Change in volume per atom and distance to the site's neighbours of selected point defects in crystals that contain selenium

The table lists the change in volume per atom and distance to the site's neighbours of 12 point defects in crystals that contain selenium, calculated at the CHGNet 0.3.0+D3(BJ) level with the chgnet package.

```
crystal	crystal structure	defect	change in volume (%)	mean distance to neighbours (Å)
GaIn3Se4	P3m1	Sn-doped, cell of 32 atoms	1.4	2.76
ReSeS	P-1	25% Cl	3.8	2.72
InSe	P6_3/mmc	Cd-doped, −4.5% biaxial strain in the (0001) plane, cell of 32 atoms	0.0	2.69
HfSnSe4	P-3m1	As-doped, cell of 24 atoms	0.5	2.67
ZrSe2	CdI2 type	Hf-doped, cell of 27 atoms	-0.2	2.66
Cd2HgSeS2	P3m1	As-doped, cell of 36 atoms	0.5	2.61
WMoSe4	P-6m2	As-doped, cell of 24 atoms	-0.2	2.54
WMoSe3S	P3m1	Cl-doped, cell of 24 atoms	-0.3	2.53
RuPSe	P2_1/c	25% Te	5.7	2.52
Mo2Se3S	P3m1	As-doped, cell of 24 atoms	-0.4	2.51
WSeS	P-3m1	25% P	-2.3	2.45
SnSeS	P3m1	20% P	-1.2	2.44
```

Among the crystals considered, Sn-doped GaIn3Se4 has the largest distance to the site's neighbours (2.76 Å), while SnSeS with 20% P has the smallest (2.44 Å). A larger change in volume per atom is, for the most part, accompanied by a larger distance to the site's neighbours. This tendency is not without exceptions. Although RuPSe with 25% Te has the larger change in volume per atom (5.7 % against 0.0 % for Cd-doped InSe), its distance to the site's neighbours of 2.52 Å is smaller than that of Cd-doped InSe, 2.69 Å.